Computed change in volume per atom and distance to the site's neighbours of some point defects in crystals that contain iron

For 15 point defects in crystals that contain iron, the following table gives the change in volume per atom and distance to the site's neighbours. All values were calculated with MEAM, using LAMMPS.

| crystal | crystal structure | defect | change in volume (%) | mean distance to neighbours (Å) |
|---|---|---|---|---|
| Fe9Co7 | Pm-3m | 5.56% Mn | 0.09 | 2.48 |
| MnFe2Co | P2/m | 6.25% Ni | -0.13 | 2.45 |
| Fe2Ni3 | R-3m | 16.7% Mn | 1.31 | 2.54 |
| Mn2FeCo | P4mm | 12.5% Ni | 0.13 | 2.46 |
| Fe2Ni | I4/mmm | 5.56% Cr, −2% biaxial strain in the (001) plane | 0.10 | 2.53 |
| Fe4Co | R-3m | 25% Mn | 0.32 | 2.48 |
| MnFe3Ni4 | I4/mmm | 8.33% Cr | -0.10 | 2.53 |
| Mn2Fe2CoNi11 | Pmmm | Cr-doped, cell of 32 atoms | -0.11 | 2.51 |
| FeNi6 | R-3m | 16.7% Mn | 1.77 | 2.54 |
| MnFe3 | Cmmm | 25% Co | -0.87 | 2.48 |
| FeNi | P4/mmm | Co-doped, cell of 32 atoms | -0.22 | 2.51 |
| Fe2Co3Ni3 | Pmmm | 16.7% Mn | 0.57 | 2.53 |
| Fe | bcc | 3.12% Pd | 0.74 | 2.47 |
| MnFeNi2 | P4/mmm | 12.5% Co | -0.34 | 2.52 |
| Fe3Ni2 | P4/mmm | 25% Co | -0.23 | 2.55 |

Ordering the crystals by change in volume per atom does not bring any evident order to their distance to the site's neighbours. Looking down the column for distance to the site's neighbours, we find the largest value for Fe3Ni2 with 25% Co (2.55 Å) and the smallest for MnFe2Co with 6.25% Ni (2.45 Å).